Calculations with MEAM in LAMMPS 22 Jul 2025 gave the mean nearest-neighbour distance and surface energy listed here for 7 films with (111) faces that contain copper.

| crystal | crystal structure | film | mean nearest-neighbour distance (Å) | surface energy (J/m²) |
|---|---|---|---|---|
| NiCu3(111) | Cu3Au type | 4.1 Å | 2.4508 | 1.227 |
| Cu3Pt(111) | Cu3Au type | 6.4 Å | 2.5817 | 1.386 |
| Cu(111) | fcc | 4.1 Å | 2.4703 | 1.153 |
| Ni3Cu(111) | Cu3Au type | 8.1 Å | 2.4726 | 1.450 |
| CoCu3(111) | Cu3Au type | 8.2 Å | 2.5004 | 1.282 |
| Cu3Pd(111) | Cu3Au type | 6.4 Å | 2.5223 | 1.300 |
| NiCu2(111) | fluorite | 19.0 Å | 2.3465 | 0.941 |

The mean nearest-neighbour distance is largest for Cu3Pt(111) (2.5817 Å) and smallest for NiCu2(111) (2.3465 Å). Where the mean nearest-neighbour distance is larger, the surface energy is mostly higher too. The tendency does not hold for Cu3Pd(111) and Ni3Cu(111). Although the mean nearest-neighbour distance of Cu3Pd(111), 2.5223 Å, is larger than that of Ni3Cu(111), 2.4726 Å, its surface energy of 1.300 J/m² is lower than the 1.450 J/m² of Ni3Cu(111). Cu(111) and Ni3Cu(111) show that a similar mean nearest-neighbour distance need not mean a similar surface energy. The mean nearest-neighbour distances are 2.4703 Å and 2.4726 Å, the surface energies 1.153 J/m² and 1.450 J/m².